## Table of formation energy, elastic constant C33, Debye temperature and volume per atom, crystals of three elements

Calculation setup: SevenNet-l3i5+D3(BJ), code SevenNet 0.13.0. The table gives formation energy, elastic constant C33, Debye temperature and volume per atom for 21 crystals of three elements.

```
crystal            formation energy (eV/atom)  C33 (GPa)  elastic Debye temperature (K)  volume per atom (Å³)
ZnPbP2 (I-42d)                          0.082      84.28                         226.46                  24.0
Si4SnC5 (R3m)                          −0.004     432.94                         760.92                  11.4
HfSiC2 (P3m1)                          −0.047     218.33                         340.07                  13.3
ZnGeN2 (R3m)                           −0.144     319.16                         514.69                  11.7
Ga2InP3 (P6_3mc)                       −0.292     146.08                         326.37                  21.9
Al4As3P (P3m1)                         −0.470     142.44                         363.99                  22.0
Si5PbN8 (R-3m)                         −0.516     366.38                         830.05                   9.4
ZnSiN2 (R3m)                           −0.624     386.18                         641.55                  10.5
YAlN2 (P3m1)                           −1.316     244.67                         430.24                  14.2
Ba2Hf7Se16 (R-3)                       −1.372      86.62                         209.45                  25.5
Sc5Al3N8 (R-3m)                        −1.778     464.32                         804.93                  10.1
Cs3MgCl5 (I4/mcm)                      −2.115      20.65                         155.04                  34.7
NaNbO3 (R3c)                           −2.457     172.92                         435.55                  12.2
AlGaO3 (R32)                           −2.500     387.00                         735.29                   9.2
Mg4ZnO5 (R-3m)                         −2.543     295.92                         737.10                   9.4
YInO3 (R32)                            −2.595     174.89                         422.56                  13.9
ScInO3 (R3c)                           −2.608     213.70                         495.20                  12.4
YGaO3 (R32)                            −2.644     203.30                         481.17                  12.2
Sc3SbO6 (R3)                           −2.967     152.55                         487.44                  12.4
ScAlO3 (R32)                           −3.277     300.38                         774.31                  10.1
La5ScO9 (R3)                           −3.500      96.48                         289.02                  15.7
```

Crystals with a higher Debye temperature tend to have a higher elastic constant C33 as well, though not without exceptions. The tendency breaks for Sc3SbO6 and HfSiC2. Although the Debye temperature of Sc3SbO6 (487.44 K) is higher than that of HfSiC2 (340.07 K), the elastic constant C33 of Sc3SbO6 (152.55 GPa) is lower than that of HfSiC2 (218.33 GPa). A further exception is Si5PbN8 against Si4SnC5. Si5PbN8 has 830.05 K for Debye temperature and Si4SnC5 has 760.92 K, so Si5PbN8 has the higher Debye temperature, while the elastic constant C33 of Si5PbN8 (366.38 GPa) is lower than that of Si4SnC5 (432.94 GPa). Splitting the table, the 5 crystals that contain nitrogen average 356.14 GPa in elastic constant C33, against 195.53 GPa for all others. Elastic constant C33 ranges from 20.65 GPa for Cs3MgCl5 to 464.32 GPa for Sc5Al3N8.